The table lists minimum optical phonon frequency and Poisson's ratio for 8 crystals of space group R-3c that contain selenium. We compute all values with PBEsol in VASP 6.6.1.

<table>
<tr><th>crystal</th><th>min. optical phonon at Γ (cm⁻¹)</th><th>Poisson's ratio</th></tr>
<tr><td>CaSe3C</td><td>-56.1</td><td>0.367</td></tr>
<tr><td>CdSe3C</td><td>-54.4</td><td>0.357</td></tr>
<tr><td>ZnSe3C</td><td>-53.1</td><td>0.344</td></tr>
<tr><td>LuBSe3</td><td>11.2</td><td>0.323</td></tr>
<tr><td>ScBSe3</td><td>38.6</td><td>0.308</td></tr>
<tr><td>In2Se3</td><td>45.3</td><td>0.376</td></tr>
<tr><td>Ga2Se3</td><td>52.9</td><td>0.381</td></tr>
<tr><td>Al2Se3</td><td>109.0</td><td>0.280</td></tr>
</table>

For this set, knowing the Poisson's ratio tells us little about the minimum optical phonon frequency. The Poisson's ratio goes up and down along the group: Al2Se3 0.280, Ga2Se3 0.381, In2Se3 0.376. Only one element differs between neighbours. Reading the table: negative frequencies are imaginary ones, and they show that this form of the structure is not stable.